### Calculated band gap and electron affinity of films that contain carbon

The table below lists the band gap and electron affinity of 10 films that contain carbon, all calculated with PBE in SIESTA 5.4.2.

| crystal | crystal structure | film | band gap (eV) | electron affinity (eV) |
|---|---|---|---|---|
| Tl2CO(11-20) | P3m1 | 3.8 Å | 0.20 | 4.94 |
| Si2C(110) | Imma | 6.4 Å | 0.21 | 4.71 |
| Si2GeC(11-20) | P3m1 | 7.1 Å | 0.36 | 4.26 |
| In2TeC(11-20) | R3m | 6.0 Å | 0.29 | 4.21 |
| MgSnTeC(11-20) | R3m | 7.8 Å | 0.23 | 4.10 |
| Ge3C(11-20) | R3m | 3.7 Å | 0.44 | 4.01 |
| SrCo2SeC(100) | I4mm | 3.6 Å | 0.40 | 3.75 |
| CaMgC4(010) | Cm | 7.4 Å | 2.78 | 3.01 |
| TiSiC2(10-10) | P6_3mc | 13.8 Å | 0.31 | 2.71 |
| SiC(10-10) | wurtzite | 13.4 Å, H-capped | 2.64 | 2.28 |

There is a general tendency for a larger electron affinity to come with a smaller band gap, with some exceptions. Compare Ge3C(11-20) with TiSiC2(10-10): the electron affinity is larger for Ge3C(11-20) (4.01 eV against 2.71 eV), while the band gap is larger (0.44 eV against 0.31 eV).

Si2GeC(11-20) and MgSnTeC(11-20) break the pattern as well: Si2GeC(11-20) has the larger electron affinity (4.26 eV against 4.10 eV), yet its band gap is larger than that of MgSnTeC(11-20) (0.36 eV against 0.23 eV). Among these crystals, Tl2CO(11-20) has the largest electron affinity, at 4.94 eV, while SiC(10-10) has the smallest electron affinity, at 2.28 eV.